### Computed formation energy, Poisson's ratio and lattice parameter a across crystals of space group P-43m that contain germanium

I run PET-MAD-S 1.6 calculations in UPET for 9 crystals of space group P-43m that contain germanium, and the table shows the resulting formation energy, Poisson's ratio and lattice parameter a.

```
crystal	formation energy (eV/atom)	Poisson's ratio	a (Å)
Si4GeC3	0.16	0.188	4.646
Ge5C3	0.59	0.204	4.860
Ti4GeC3	-0.08	0.429	4.958
Si4Ge3C	0.18	0.234	5.239
GeSn4C3	0.77	0.280	5.320
SiGe7	0.00	0.248	5.650
Ti4PdPt3Ge4	-0.88	0.311	5.941
Hf4PdPt3Ge4	-0.97	0.336	6.116
Zr4PdPt3Ge4	-1.02	0.342	6.170
```

Ti4GeC3 has the highest Poisson's ratio in the table, 0.429, and Si4GeC3 the lowest, 0.188. The formation energy and the Poisson's ratio mostly run against each other. A higher formation energy usually comes with a lower Poisson's ratio.

Against this tendency, GeSn4C3 has a higher formation energy than Si4GeC3 (0.77 eV/atom against 0.16 eV/atom) and yet a higher Poisson's ratio (0.280 against 0.188). Another exception comes from Ti4GeC3 and Hf4PdPt3Ge4. The formation energy of Ti4GeC3 is higher, at -0.08 eV/atom compared with -0.97 eV/atom for Hf4PdPt3Ge4, but Ti4GeC3 still shows a Poisson's ratio of 0.429, which is higher than the 0.336 of Hf4PdPt3Ge4. Averaged over the crystals that contain silicon, 3 in all, the Poisson's ratio is 0.223. For the rest it is 0.317.